### Table of density and bulk modulus for crystals that contain selenium

The table lists the density and bulk modulus of 10 crystals that contain selenium, calculated with PBE in GPAW 26.7.0. The mean atomic mass column follows directly from each formula.

| crystal | structure | density (g/cm³) | mean atomic mass (u) | bulk modulus (GPa) |
|---|---|---|---|---|
| MgSe | rock salt | 4.11 | 51.6 | 60.90 |
| Ge2SeS | R-3m | 5.00 | 64.1 | 61.74 |
| FeSe2 | Pnnm | 7.08 | 71.3 | 120.40 |
| InCuSe2 | I-42d | 5.49 | 84.1 | 53.95 |
| GaCuTeSe | Cc | 5.55 | 85.0 | 53.86 |
| Zn2CdTeSe2 | P3m1 | 5.33 | 88.1 | 47.58 |
| CdSe | rock salt | 6.76 | 95.7 | 61.30 |
| WSe3 | ReO3 type | 5.79 | 105.2 | 76.74 |
| Cd3PbSe4 | Pm-3m | 7.12 | 107.5 | 55.45 |
| CdPb2Se3 | P-3m1 | 7.65 | 127.3 | 50.04 |

Mean atomic mass and density tend to rise together in this table. An exception: Zn2CdTeSe2, with mean atomic mass 88.1 u, has a density of 5.33 g/cm³, while FeSe2, with mean atomic mass 71.3 u, has 7.08 g/cm³. So Zn2CdTeSe2 has the higher mean atomic mass, but its density is lower. More room per atom (27.454 Å³ for Zn2CdTeSe2, 16.715 Å³ for FeSe2) makes Zn2CdTeSe2 the less dense of the two, even though its atoms are heavier. Averaged over the 4 crystals that contain cadmium, the density is 6.71 g/cm³. For the remaining crystals it is 5.50 g/cm³.